## Calculated mean nearest-neighbour distance and surface energy for films that contain tungsten

Below are mean nearest-neighbour distance and surface energy for 11 films that contain tungsten. All numbers come from EAM calculations run in LAMMPS.

| crystal | crystal structure | film | mean nearest-neighbour distance (Å) | surface energy (J/m²) |
|---|---|---|---|---|
| FeW3(110) | Fm-3m | 4.4 Å | 2.581 | 2.453 |
| WMo3(110) | Cmme | 7.8 Å | 2.666 | 2.650 |
| ReW3(010) | Immm | 8.9 Å | 2.667 | 2.295 |
| Ta2WMo2(010) | Cm | 4.5 Å | 2.702 | 2.180 |
| TaW2Mo(010) | Cmm2 | 4.5 Å | 2.707 | 2.316 |
| TaW2(100) | Fmmm | 6.4 Å | 2.726 | 2.753 |
| Ag2W3(010) | Fmmm | 4.4 Å | 2.730 | 1.762 |
| W5Mo(100) | C2/m | 18.9 Å | 2.732 | 3.078 |
| Ta2W(100) | Fmmm | 6.4 Å | 2.748 | 2.530 |
| Ta5W4Mo(101) | P4/mmm | 12.6 Å | 2.756 | 2.663 |
| Ta8W(100) | I4/mmm | 4.9 Å | 2.775 | 2.354 |

Between FeW3(110) (2.581 Å) and Ta8W(100) (2.775 Å) lies the whole spread of mean nearest-neighbour distance in this table. Here the surface energy gives no useful hint about the mean nearest-neighbour distance.